### Calculated maximum shift of a host atom and outward shift of the neighbours of cadmium vacancies

The table lists the maximum shift of a host atom and outward shift of the neighbours of 15 cadmium vacancies, calculated with PBE in VASP.

| crystal | crystal structure | defect | max. shift of a host atom (Å) | mean outward shift of neighbours (Å) |
|---|---|---|---|---|
| HgCdTe2 | R3m | Cd vacancy, cell of 27 atoms | 0.29 | -0.23 |
| CdHg2Te2Se | P3m1 | Cd vacancy, cell of 23 atoms | 0.27 | -0.11 |
| Cd5HgTe6 | P3m1 | Cd vacancy (site 5 of 5), cell of 35 atoms | 0.27 | -0.20 |
| CdZnS2 | R3m | Cd vacancy, cell of 27 atoms | 0.24 | -0.16 |
| CdTe | zinc blende | Cd vacancy, cell of 31 atoms | 0.24 | -0.24 |
| Cd2HgTe3 | I-4m2 | Cd vacancy, cell of 29 atoms | 0.24 | -0.23 |
| Zn2Cd3HgSe6 | P3m1 | Cd vacancy (site 3 of 3), cell of 35 atoms | 0.23 | -0.20 |
| Zn3CdO4 | P3m1 | Cd vacancy, cell of 31 atoms | 0.22 | 0.07 |
| ZnCdSn2O6 | R3 | Cd vacancy, cell of 39 atoms | 0.21 | 0.06 |
| MgCd3SeS3 | R3m | Cd vacancy (next to 1 S and 3 Se), cell of 31 atoms | 0.21 | -0.15 |
| MgCdSn2O6 | R3 | Cd vacancy, cell of 39 atoms | 0.18 | 0.09 |
| Cd2Sn3O8 | C2/m | Cd vacancy, cell of 25 atoms | 0.18 | 0.11 |
| Zn2CdO3 | P3m1 | Cd vacancy, cell of 23 atoms | 0.16 | 0.08 |
| Mn3Cd2O8 | P6_3mc | Cd vacancy (6-fold site), cell of 25 atoms | 0.14 | 0.10 |
| CdS | zinc blende | Cd vacancy, cell of 31 atoms | 0.07 | -0.07 |

There is a tendency for the outward shift of the neighbours to be smaller where the maximum shift of a host atom is larger. The tendency does not hold for the Cd vacancy in CdHg2Te2Se and the Cd vacancy in Zn2Cd3HgSe6. Although the Cd vacancy in CdHg2Te2Se has a larger maximum shift of a host atom, 0.27 Å compared with 0.23 Å, its outward shift of the neighbours of -0.11 Å is larger than the -0.20 Å of the Cd vacancy in Zn2Cd3HgSe6. A mean maximum shift of a host atom of 0.26 Å is found for the 5 crystals that contain tellurium, while the other crystals average 0.18 Å. The largest maximum shift of a host atom in the table belongs to the Cd vacancy in HgCdTe2, at 0.29 Å, and the smallest maximum shift of a host atom to the Cd vacancy in CdS, at 0.07 Å.